## Calculated maximum zone-centre phonon frequency without LO shift, Young's modulus, Poisson's ratio and density for a set of crystals that contain indium

The table below collects the maximum zone-centre phonon frequency without LO shift, Young's modulus, Poisson's ratio and density of 8 crystals that contain indium, all of which were calculated at the PET-OMAD-S level with UPET.

| crystal | structure | max. phonon at Γ, no LO shift (cm⁻¹) | Young's modulus (GPa) | Poisson's ratio | density (g/cm³) |
|---|---|---|---|---|---|
| Y3Sc2InP6 | P3m1 | 336.02 | 113.8 | 0.287 | 4.44 |
| AlIn2As3 | Imm2 | 332.74 | 70.2 | 0.296 | 5.07 |
| AlGa4In3N8 | Pm | 754.12 | 194.8 | 0.295 | 6.20 |
| InTlS2 | I4/mcm | 328.57 | 36.0 | 0.305 | 6.42 |
| YSc2In3N6 | P3m1 | 605.25 | 252.3 | 0.263 | 6.80 |
| InAuP2 | R3m | 303.04 | 33.5 | 0.431 | 6.81 |
| LiIn2Rh | Heusler | 334.69 | 100.8 | 0.328 | 8.51 |
| InCuAg2 | Pmn2_1 | 183.85 | 70.7 | 0.385 | 10.01 |

InCuAg2 has the lowest maximum zone-centre phonon frequency without LO shift in the table, 183.85 cm⁻¹, whereas that of AlGa4In3N8, 754.12 cm⁻¹, is the highest. In most of these crystals a higher maximum zone-centre phonon frequency without LO shift is matched by a higher Young's modulus, although this holds as a tendency rather than a rule. One departure from the trend concerns InTlS2 and InCuAg2. Although the maximum zone-centre phonon frequency without LO shift of InTlS2 is higher, at 328.57 cm⁻¹ compared with 183.85 cm⁻¹, its Young's modulus is lower, 36.0 GPa against 70.7 GPa.